**Calculated elastic constant C44, shear modulus and formation energy for crystals of space group P-3m1**

The table lists elastic constant C44, shear modulus and formation energy for 9 crystals of space group P-3m1. All values were calculated with MACE-MPA-0+D3(BJ) in MACE 0.3.16.

| crystal | C44 (GPa) | shear modulus (GPa) | formation energy (eV/atom) |
|---|---|---|---|
| PtSnS4 | 9.0 | 22.39 | −0.50 |
| Zr2Hf3Se10 | 12.0 | 24.78 | −1.37 |
| In2CdSnO6 | 30.1 | 31.45 | −1.56 |
| Cs2ScCoBr6 | 5.4 | 7.27 | −1.70 |
| LaIn2PO6 | 50.1 | 38.79 | −1.81 |
| LaIn2AsO6 | 51.0 | 41.47 | −1.95 |
| ScGaCu2O4 | 19.9 | 42.07 | −1.98 |
| LaIn2SbO6 | 56.3 | 47.16 | −2.10 |
| Mg3H4O5 | 23.3 | 45.55 | −2.11 |

The highest formation energy in the table belongs to PtSnS4. The lowest belongs to Mg3H4O5. Shear modulus and formation energy tend to move in opposite directions. Where the shear modulus is higher, the formation energy is usually lower. Compare Zr2Hf3Se10 with Cs2ScCoBr6. Zr2Hf3Se10 has the higher shear modulus: 24.78 GPa against 7.27 GPa. Its formation energy is higher, though: −1.37 eV/atom against −1.70 eV/atom. Going down a group gives this series: LaIn2PO6 −1.81 eV/atom, LaIn2AsO6 −1.95 eV/atom, LaIn2SbO6 −2.10 eV/atom. Each step decreases the formation energy.